Calculated minimum direct gap and electron affinity of films with (11-20) faces

We start with a table of 15 films with (11-20) faces. Its columns show the minimum direct gap and electron affinity, each calculated with SIESTA at the PW91 level. These calculations start from crystal structures that had been relaxed with another method, namely PBE.

| crystal | crystal structure | film | minimum direct gap (eV) | electron affinity (eV) |
|---|---|---|---|---|
| GaInP2(11-20) | R3m | 6.1 Å | 0.782 | 4.587 |
| SrCaTeS(11-20) | R3m | 8.8 Å | 2.272 | 1.830 |
| Sn4PbTe2S3(11-20) | R3m | 8.6 Å | 1.011 | 3.523 |
| MgZn2SeS2(11-20) | P3m1 | 5.9 Å | 2.742 | 3.164 |
| LiO(11-20) | P6_3/mmc | 7.9 Å | 1.772 | 2.786 |
| Cd5Te2Se2S(11-20) | R3m | 6.7 Å | 1.591 | 3.986 |
| Al2PN(11-20) | P3m1 | 5.2 Å | 1.631 | 3.862 |
| ZnSiN2(11-20) | R3m | 9.3 Å | 1.218 | 4.081 |
| Si5Ge(11-20) | P3m1 | 7.8 Å, H-capped | 1.263 | 3.507 |
| NaHClF(11-20) | R3m | 8.1 Å | 5.091 | 2.017 |
| AlGa2SbP2(11-20) | P3m1 | 6.1 Å | 0.289 | 4.739 |
| Li2TaSbO6(11-20) | R-3 | 10.4 Å | 2.129 | 4.962 |
| GaInN2(11-20) | R3m | 8.5 Å | 0.632 | 4.517 |
| ZnBeO2(11-20) | P3m1 | 8.9 Å | 2.556 | 3.351 |
| AlGaAsN(11-20) | P3m1 | 7.2 Å | 0.547 | 4.422 |

Broadly speaking, where the minimum direct gap is larger, the electron affinity is smaller. Compared with Sn4PbTe2S3(11-20), Li2TaSbO6(11-20) has the larger minimum direct gap (2.129 eV against 1.011 eV), yet its electron affinity of 4.962 eV is larger than the 3.523 eV of Sn4PbTe2S3(11-20). The mean minimum direct gap is 0.562 eV for the 4 crystals that contain gallium, and 2.116 eV for those that do not. The minimum direct gap ranges from 0.289 eV for AlGa2SbP2(11-20) up to 5.091 eV for NaHClF(11-20).